Below are calculated values of the lattice parameters c for 8 crystals of space group R3m that contain iodine. The method throughout was SevenNet-l3i5, run in SevenNet 0.13.0. No calculation was needed for the mean atomic mass, which is fixed by the formula.

| crystal | c (Å) | mean atomic mass (u) |
|---|---|---|
| Cs2TiI3Br3 | 19.697 | 103.8 |
| Cs2HfI3Br3 | 20.049 | 118.3 |
| Cs2ZrI3Br3 | 20.098 | 108.6 |
| Cs2SnI3Br3 | 20.113 | 111.7 |
| Zn2PI | 21.870 | 72.2 |
| Zr2Fe2AsI | 22.147 | 82.7 |
| Mg2PI | 22.203 | 51.6 |
| BaSrIN | 24.665 | 91.5 |

For lattice parameter c, the extremes are BaSrIN at 24.665 Å and Cs2TiI3Br3 at 19.697 Å, the former being the largest and the latter the smallest in the set. By and large, the lattice parameter c falls as the mean atomic mass rises. Crystals whose mean atomic mass is higher tend to have a lattice parameter c that is smaller.

Cs2SnI3Br3 goes against this: its mean atomic mass is higher than that of Cs2TiI3Br3 (111.7 u against 103.8 u), yet its lattice parameter c is larger (20.113 Å against 19.697 Å). Another pair that goes against the trend is BaSrIN and Zn2PI. The mean atomic mass of BaSrIN is higher (91.5 u vs 72.2 u), but its lattice parameter c of 24.665 Å is larger than the 21.870 Å of Zn2PI.